Calculations with MACE-MPA-0 in MACE supply the density and volume per atom of the 19 crystals of space group Cmmm gathered in the following table.

```
crystal	density (g/cm³)	volume per atom (Å³)
TeSe3	5.917	25.575
CaGe2	4.279	23.972
TaCrS4	5.200	19.223
AgAu3	16.102	18.015
VCdO3	4.128	17.004
CuAu3	16.159	16.814
Ti2SnO	5.894	16.232
NbRu	10.034	16.051
MgPd3	9.040	15.777
BaSrZr2O6	5.577	14.987
Cr2MoO9	3.290	14.464
CrW	13.828	14.160
TaNF	9.221	12.843
As2O5	4.720	11.552
TaNb3C4	9.269	11.370
Hf3TiO8	9.357	10.520
Mn2Fe2N	7.575	10.329
AlFe2B2	6.155	8.648
AlCuH4	3.113	8.405
```

Of the crystals listed, TeSe3 has the largest volume per atom, 25.575 Å³, and AlCuH4 the smallest, 8.405 Å³. Within this set, knowing the density gives no clear indication of the volume per atom. The density of a crystal is the mean atomic mass over the volume per atom, and for masses in u and volumes in Å³ a factor of 1.6605 converts the result to g/cm³. For TeSe3 and Ti2SnO, the density is close (5.917 g/cm³ and 5.894 g/cm³), whereas the volume per atom is not (25.575 Å³ and 16.232 Å³).